### Point defects in crystals that contain arsenic: calculated change in volume per atom and distance to the site's neighbours

Each of the 15 point defects in crystals that contain arsenic in the table was calculated with PBEsol in the unnamed plane-wave code, and the columns give the resulting change in volume per atom and distance to the site's neighbours.

| crystal | crystal structure | defect | change in volume (%) | mean distance to neighbours (Å) |
|---|---|---|---|---|
| Ga2AsN | R3m | Si-doped, cell of 28 atoms | −0.960 | 2.32 |
| GaAs | zinc blende | Cu-doped, cell of 32 atoms | −0.953 | 2.34 |
| Al3InAs3P | Pm | Zn-doped, cell of 32 atoms | −0.379 | 2.42 |
| Cd2AsBr | P3m1 | Ga-doped, cell of 36 atoms | 0.070 | 2.43 |
| RbCd4As3 | R-3m | 16.7% C | −4.869 | 2.45 |
| ZnIn2SnAs4 | I-42m | Ga-doped, cell of 32 atoms | 0.943 | 2.48 |
| GaInAs2 | P3m1 | Ge-doped, cell of 32 atoms | −0.843 | 2.50 |
| InAs | wurtzite | 4.17% Si | −0.116 | 2.56 |
| In7Sb3As4 | C2 | Si-doped, cell of 28 atoms | −1.784 | 2.58 |
| Ga2SbAs | P-4m2 | 6.25% Sn, +2.4% biaxial strain in the (001) plane | 0.287 | 2.60 |
| Al8SbAs7 | C2 | 3.57% Sn | 0.827 | 2.63 |
| Ga3AlAs4 | P-4m2 | 16.7% Sn, +1% biaxial strain in the (001) plane | 2.689 | 2.65 |
| KHgAs | P6_3/mmc | 25% Sn | 4.875 | 2.70 |
| Ag3AsS4 | Pmn2_1 | Te-doped, cell of 32 atoms | 1.299 | 2.70 |
| TaSiAs | P4/nmm | 25% Zr | 2.525 | 2.72 |

As a tendency, the change in volume per atom grows with the distance to the site's neighbours across these crystals. The tendency does not hold for Si-doped In7Sb3As4 and Ga-doped Cd2AsBr. With 2.58 Å against 2.43 Å, Si-doped In7Sb3As4 leads in distance to the site's neighbours, while its change in volume per atom of −1.784 % is smaller than the 0.070 % of Ga-doped Cd2AsBr. The tendency also fails for RbCd4As3 with 16.7% C relative to Cu-doped GaAs: despite a larger distance to the site's neighbours (2.45 Å against 2.34 Å), RbCd4As3 with 16.7% C shows a smaller change in volume per atom, namely −4.869 % against −0.953 %. The largest change in volume per atom in the table belongs to KHgAs with 25% Sn (4.875 %), the smallest to RbCd4As3 with 16.7% C (−4.869 %).